**Crystals of three elements and their calculated formation energies**

These 9 crystals of three elements are listed with their formation energies, which we calculated with RPA@r2SCAN in VASP. The atoms sit where a prior r2SCAN relaxation put them. The formula alone gives the mean atomic mass. It does not depend on the calculations.

| crystal | structure | formation energy (eV/atom) | mean atomic mass (u) |
|---|---|---|---|
| Al4GaIr5 | P4/mmm | -0.870 | 113.88 |
| AgPd2Sn | Heusler | -0.455 | 109.86 |
| TiRhAs | half-Heusler | -0.920 | 75.23 |
| AlCuRu2 | Heusler | -0.060 | 73.17 |
| WMoSi4 | P4/nmm | -0.362 | 65.36 |
| WMoSi4 | P4/mmm | -0.363 | 65.36 |
| CrMoP2 | P-3m1 | -0.559 | 52.47 |
| BaTiO3 | R3m | -3.367 | 46.64 |
| LiAlC | half-Heusler | -0.273 | 15.31 |

The highest formation energy belongs to AlCuRu2, at -0.060 eV/atom, and the lowest formation energy to BaTiO3, at -3.367 eV/atom. There is no clear pattern between formation energy and mean atomic mass across these crystals.